For 13 crystals that contain oxygen, the maximum zone-centre phonon frequency without LO shift and minimum optical phonon frequency were computed with PET-OMat-S in UPET. The table shows them.

\begin{tabular}{lrr}
\hline
crystal & max. phonon at Γ, no LO shift (cm⁻¹) & min. optical phonon at Γ (cm⁻¹) \\
\hline
NaHO (Cmcm) & 3723 & -160.48 \\
Ca2HfVO6 (P4/mmm) & 849 & -155.51 \\
HfV2MoO8 (P2) & 758 & -372.97 \\
Li12Sc4SO11 (Amm2) & 671 & -130.83 \\
NbBiO4 (P-4m2) & 565 & -181.90 \\
CaPt4O8 (R-3m) & 536 & 78.03 \\
MgFeO2 (R-3m) & 510 & 187.35 \\
Cu2GeSnO6 (R3) & 626 & 106.73 \\
VGaPb2O6 (P4/mmm) & 646 & -361.59 \\
HfTiV2O8 (P2) & 758 & -509.89 \\
WSnO5 (Amm2) & 863 & 27.07 \\
Ti2NbMoO8 (Pm) & 767 & -106.35 \\
HfGeO4 (Pmn2\_1) & 781 & 89.51 \\
\hline
\end{tabular}

For this set, the maximum zone-centre phonon frequency without LO shift and the minimum optical phonon frequency appear unrelated. For the 4 crystals that contain vanadium, the minimum optical phonon frequency averages -349.99 cm⁻¹. The remaining crystals average -10.10 cm⁻¹. In the phonon table, negative frequencies stand for imaginary ones. Where one appears, the structure is not stable in this form.